Band gap and volume per atom for crystals that contain strontium

This table holds band gap and volume per atom of 10 crystals that contain strontium. None of it is measured. I calculated everything with PBE in VASP.

```
crystal        structure  band gap (eV)  volume per atom (Å³)
Sr4H4Br3Cl          I4mm          3.939                21.774
Ba2SrHf4PbO12     I4/mmm          3.739                14.496
BaSrHfTiO6        P4/nmm          1.761                13.649
Sr4As2O           I4/mmm          1.192                28.027
Sr2HgSn           I4/mmm          0.326                33.289
SrAu2As2          P4/nmm          0.000                22.796
Sr2MnSnO6         P4/mmm          0.000                12.679
SrHg2Si2          I4/mmm          0.000                23.497
Sr2Ti2GaIr4         C2/m          0.000                21.590
Ba6Sr6Pb4SO3        Fmm2          0.000                33.616
```

Of all entries, Ba6Sr6Pb4SO3 has the largest volume per atom (33.616 Å³) and Sr2MnSnO6 the smallest (12.679 Å³). There is no obvious link between the volume per atom and the band gap in these data. With PBE, calculated band gaps usually come out smaller than measured.